Here we compare 6 point defects in crystals that contain molybdenum by their density of states near the Fermi level, distance to the site's neighbours and change in volume per atom. Every value comes from a BEEF-vdW calculation in VASP.

```
crystal   crystal structure                      defect  DOS within 0.4 eV of the Fermi level (states/eV per atom)  mean distance to neighbours (Å)  change in volume (%)
Mo2C                   Pbcn                    12.5% Si                                                        0.6                            2.342                 4.135
MoN                P6_3/mmc  Ag-doped, cell of 32 atoms                                                        0.4                            2.344                 1.662
MoB2                 P6/mmm                      25% Nb                                                        0.5                            2.427                 1.224
Mo3B2                P4/mbm  Cr-doped, cell of 30 atoms                                                        0.6                            2.595                −1.221
Mo                      bcc  Ti-doped, cell of 32 atoms                                                        0.7                            2.754                −0.080
TiNb2Mo3             P4/mmm  Ta-doped, cell of 24 atoms                                                        1.1                            2.792                 0.039
```

Between Mo2C with 12.5% Si, at 2.342 Å, and Ta-doped TiNb2Mo3, at 2.792 Å, lie the distances to the site's neighbours of all the other crystals. Sort the crystals by distance to the site's neighbours, and their changes in volume per atom mostly run the other way. With a distance to the site's neighbours of 2.792 Å, Ta-doped TiNb2Mo3 outranks Cr-doped Mo3B2 at 2.595 Å. Its change in volume per atom, however, comes out larger: 0.039 % for Ta-doped TiNb2Mo3 against −1.221 % for Cr-doped Mo3B2. The distance to the site's neighbours barely separates Mo2C with 12.5% Si (2.342 Å) from Ag-doped MoN (2.344 Å). The change in volume per atom does, with 4.135 % against 1.662 %.